We consider 18 films that contain selenium. Their electron affinity and band gap were calculated at the LDA level with SIESTA and are listed in the table. The geometries were taken from a preceding relaxation with PBEsol.

```json
[
  {"crystal": "YInTeSe(11-20)", "crystal structure": "R3m", "film": "4.2 Å", "electron affinity (eV)": 3.5, "band gap (eV)": 1.67},
  {"crystal": "Hg3Te2Se(11-20)", "crystal structure": "P3m1", "film": "4.5 Å", "electron affinity (eV)": 3.7, "band gap (eV)": 1.64},
  {"crystal": "Zn4TeSe2S(11-20)", "crystal structure": "P3m1", "film": "4.0 Å", "electron affinity (eV)": 3.0, "band gap (eV)": 3.21},
  {"crystal": "MgCdSe2(11-20)", "crystal structure": "P3m1", "film": "4.3 Å", "electron affinity (eV)": 3.7, "band gap (eV)": 2.69},
  {"crystal": "Zn4HgTe2Se3(11-20)", "crystal structure": "R3m", "film": "8.3 Å", "electron affinity (eV)": 4.0, "band gap (eV)": 1.55},
  {"crystal": "Hg4TeSeS2(010)", "crystal structure": "Cm", "film": "6.5 Å", "electron affinity (eV)": 4.2, "band gap (eV)": 1.14},
  {"crystal": "Zn3BeSeS3(11-20)", "crystal structure": "R3m", "film": "5.6 Å", "electron affinity (eV)": 3.9, "band gap (eV)": 2.22},
  {"crystal": "Ga2Se3(010)", "crystal structure": "Cc", "film": "11.7 Å", "electron affinity (eV)": 4.3, "band gap (eV)": 1.23},
  {"crystal": "Mg2SeS(010)", "crystal structure": "Pmmn", "film": "5.3 Å", "electron affinity (eV)": 3.1, "band gap (eV)": 2.37},
  {"crystal": "Pb5SeS4(010)", "crystal structure": "Immm", "film": "8.9 Å", "electron affinity (eV)": 3.9, "band gap (eV)": 0.80},
  {"crystal": "Ga2SeS(100)", "crystal structure": "Pmn2_1", "film": "7.5 Å", "electron affinity (eV)": 4.6, "band gap (eV)": 1.26},
  {"crystal": "HfTiSe4(110)", "crystal structure": "I4_1/amd", "film": "12.5 Å", "electron affinity (eV)": 5.3, "band gap (eV)": 0.72},
  {"crystal": "InAgSeS(11-20)", "crystal structure": "R3m", "film": "7.7 Å", "electron affinity (eV)": 4.6, "band gap (eV)": 1.08},
  {"crystal": "ZnCdSe2(010)", "crystal structure": "Cm", "film": "6.2 Å", "electron affinity (eV)": 3.9, "band gap (eV)": 2.05},
  {"crystal": "Cd2TeSe(11-20)", "crystal structure": "P3m1", "film": "8.9 Å", "electron affinity (eV)": 4.1, "band gap (eV)": 1.60},
  {"crystal": "SnPbSeS(11-20)", "crystal structure": "R3m", "film": "4.2 Å", "electron affinity (eV)": 3.5, "band gap (eV)": 1.27},
  {"crystal": "GeSnTeSe(11-20)", "crystal structure": "R3m", "film": "8.4 Å", "electron affinity (eV)": 4.2, "band gap (eV)": 0.63},
  {"crystal": "Zn3SeS2(11-20)", "crystal structure": "R3m", "film": "7.7 Å", "electron affinity (eV)": 3.4, "band gap (eV)": 2.71}
]
```

Among these crystals, Zn4TeSe2S(11-20) has the largest band gap, 3.21 eV, and GeSnTeSe(11-20) the smallest, 0.63 eV. The electron affinity and the band gap broadly move in opposite directions: a larger electron affinity usually goes with a smaller band gap.

An example that departs from the trend is Zn3BeSeS3(11-20). Its electron affinity of 3.9 eV lies above the 3.5 eV of SnPbSeS(11-20), yet its band gap is larger: 2.22 eV against 1.27 eV. A further exception is found for Ga2SeS(100) and Pb5SeS4(010): Ga2SeS(100) has the larger electron affinity (4.6 eV against 3.9 eV), yet its band gap of 1.26 eV is larger than the value of 0.80 eV for Pb5SeS4(010). The 5 crystals that contain zinc have a mean band gap of 2.35 eV, the others one of 1.39 eV.